Calculated mean nearest-neighbour distance and density of states near the Fermi level of films with (001) faces

Listed below are 12 films with (001) faces together with their mean nearest-neighbour distance and density of states near the Fermi level. All values were calculated with PBEsol using VASP.

| crystal | crystal structure | film | mean nearest-neighbour distance (Å) | DOS within 0.2 eV of the Fermi level (states/eV per atom) |
|---|---|---|---|---|
| Fe2Co3(001) | C2/m | 7.9 Å | 2.3645 | 1.088 |
| HfTiSi4(001) | – | 8 Å, Hf at the surface | 2.5648 | 0.535 |
| Cd3Cu2O5(001) | – | 12 Å, Cu at the surface | 2.1913 | 0.710 |
| CdO(001) | rock salt | 16.5 Å | 2.3490 | 0.224 |
| TaNbW(001) | – | 10 Å, Ta at the surface | 2.7201 | 1.077 |
| NiCu6(001) | C2/m | 15.0 Å | 2.4745 | 0.421 |
| ZrSb(001) | – | 8 Å, Sb at the surface | 2.8856 | 0.562 |
| InTe(001) | rock salt | 18.5 Å | 3.0498 | 0.460 |
| Y2Al3SbAs(001) | – | 14 Å, Sb at the surface | 2.7857 | 0.322 |
| Pd(001) | fcc | 9.8 Å | 2.7196 | 2.069 |
| TiCoSi(001) | Pnma | 10.2 Å | 2.3395 | 1.054 |
| Ir(001) | fcc | 5.8 Å | 2.6507 | 1.186 |

Of all crystals in the table, Cd3Cu2O5(001) has the smallest mean nearest-neighbour distance (2.1913 Å) and InTe(001) the largest (3.0498 Å). The mean nearest-neighbour distance cannot be told from the density of states near the Fermi level here, since no clear relation between the two is found.